PBEsol calculations in SIESTA supply the density of states near the Fermi level, mean nearest-neighbour distance and surface energy for the 8 films with (110) faces of this table.

| crystal | crystal structure | film | DOS within 0.2 eV of the Fermi level (states/eV per atom) | mean nearest-neighbour distance (Å) | surface energy (J/m²) |
|---|---|---|---|---|---|
| V(110) | bcc | 6.4 Å | 1.61 | 2.51 | 2.8 |
| AlRu(110) | CsCl type | 12.6 Å | 0.93 | 2.57 | 2.7 |
| RuO2(110) | I4_1/amd | 4.0 Å | 1.30 | 1.90 | 1.9 |
| ZnCu(110) | CsCl type | 10.3 Å | 0.29 | 2.50 | 1.9 |
| ScInCu2(110) | Heusler | 8.9 Å | 0.57 | 2.70 | 1.7 |
| ZrTiN2(110) | P4/mmm | 6.7 Å | 0.41 | 2.14 | 1.6 |
| LiTiO2(110) | P4/mmm | 6.3 Å | 0.24 | 1.97 | 1.0 |
| Li2AgSn(110) | F-43m | 9.3 Å | 0.39 | 2.72 | 0.9 |

The highest density of states near the Fermi level is found for V(110) and the lowest for LiTiO2(110), with 1.61 states/eV per atom and 0.24 states/eV per atom. Crystals with a higher surface energy tend to have a higher density of states near the Fermi level, though not in every case. Compared with ZrTiN2(110), ZnCu(110) has the higher surface energy (1.9 J/m² against 1.6 J/m²) and still the lower density of states near the Fermi level (0.29 states/eV per atom against 0.41 states/eV per atom).